# Surface energy and electron affinity across films with (110) faces that contain sulfur

For 13 films with (110) faces that contain sulfur, surface energy and electron affinity were calculated with PBE, using VASP. The results are tabulated below.

\begin{tabular}{lrrrr}
\hline
crystal & crystal structure & film & surface energy (J/m²) & electron affinity (eV) \\
\hline
SrS(110) & rock salt & 12.9 Å & 0.81 & 1.946 \\
LaSO(110) & Cmce & 10.9 Å & 0.81 & 1.889 \\
MgZnCd2S2O2(110) & Amm2 & 7.0 Å & 0.65 & 4.159 \\
NiPt3S4(110) & Pmmm & 14.9 Å & 0.61 & 5.296 \\
AlCuS2(110) & I-42d & 5.7 Å & 0.46 & 4.559 \\
ZrSeS(110) & Imma & 10.7 Å & 0.41 & 5.181 \\
CdS(110) & zinc blende & 18.8 Å & 0.35 & 4.634 \\
SnSeS(110) & Imma & 5.4 Å & 0.24 & 4.801 \\
Sn2TeS3(110) & Imm2 & 5.4 Å & 0.21 & 4.817 \\
Pb2TeS(110) & P4/mmm & 6.3 Å & 0.06 & 3.530 \\
LiPS3(110) & C2/m & 5.6 Å & 0.05 & 4.326 \\
AgPS3(110) & C2/m & 11.3 Å & 0.05 & 4.238 \\
Mg2SO(110) & P4/mmm & 14.6 Å & -0.07 & 2.673 \\
\hline
\end{tabular}

Sorting by surface energy gives no recognisable pattern in electron affinity.